Crystals with the rock-salt structure: Poisson's ratio, volume per atom and maximum zone-centre phonon frequency without LO shift

The numbers below are calculated, not measured: Poisson's ratio, volume per atom and maximum zone-centre phonon frequency without LO shift for 6 crystals with the rock-salt structure, obtained with PBEsol in GPAW. The mean atomic mass column needs no calculation at all, since the formula fixes it.

| crystal | Poisson's ratio | volume per atom (Å³) | mean atomic mass (u) | max. phonon at Γ, no LO shift (cm⁻¹) |
|---|---|---|---|---|
| MgTe | 0.229 | 25.7 | 76.0 | 158.64 |
| YAs | 0.232 | 23.7 | 81.9 | 190.06 |
| MgS | 0.216 | 17.4 | 28.2 | 245.60 |
| MgO | 0.187 | 9.4 | 20.2 | 391.64 |
| MgSe | 0.222 | 20.2 | 51.6 | 191.40 |
| NbN | 0.309 | 10.4 | 53.5 | 406.93 |

On the whole, mean atomic mass and Poisson's ratio rise together here. Where the mean atomic mass is higher, the Poisson's ratio is usually higher as well. Compare MgTe with NbN. Although MgTe has the higher mean atomic mass, 76.0 u against 53.5 u, its Poisson's ratio of 0.229 is lower than that of NbN, 0.309.